# Data set of crystals of space group C2/c that contain phosphorus with lattice parameter a and formation energy

With MACE-MPA-0 in MACE 0.3.16, the lattice parameter a and formation energy were calculated for 6 crystals of space group C2/c that contain phosphorus. The table collects the results.

| crystal | a (Å) | formation energy (eV/atom) |
|---|---|---|
| NiP2 | 6.38 | -0.37 |
| MoP4 | 5.26 | -0.33 |
| TaP4 | 5.30 | -0.35 |
| Zn3P2O8 | 8.37 | -2.11 |
| PtP2 | 6.96 | -0.61 |
| PdP2 | 6.91 | -0.44 |

The highest formation energy in the table belongs to MoP4, at -0.33 eV/atom, and the lowest to Zn3P2O8, at -2.11 eV/atom. The order by lattice parameter a is the exact reverse of the order by formation energy for every entry in the table.